The table lists density and volume per atom for 9 crystals that contain chromium, calculated with LDA in VASP 6.6.1. The mean atomic mass derives from the composition alone and was not part of the calculations.

```
crystal	structure	density (g/cm³)	volume per atom (Å³)	mean atomic mass (u)
CrB2	P6/mmm	5.67	7.2	24.54
CrO2	rutile	5.14	9.0	28.00
CrBrO	Pmmn	5.43	15.1	49.30
KCrF3	cubic perovskite	3.72	13.2	29.62
CrO2	fluorite	5.71	8.2	28.00
CrBr2	C2/m	5.04	23.2	70.60
CrN	zinc blende	5.64	9.7	33.00
Cr2AlC	P6_3/mmc	5.63	10.5	35.75
CsLiCr2Te2S3	P3m1	5.26	20.9	66.14
```

The largest volume per atom in the table belongs to CrBr2 (23.2 Å³), the smallest volume per atom to CrB2 (7.2 Å³). A higher mean atomic mass mostly goes with a larger volume per atom in this set. The tendency does not hold in every case. Compare CrN and KCrF3: the former has the higher mean atomic mass (33.00 u against 29.62 u), but its volume per atom is smaller (9.7 Å³ against 13.2 Å³).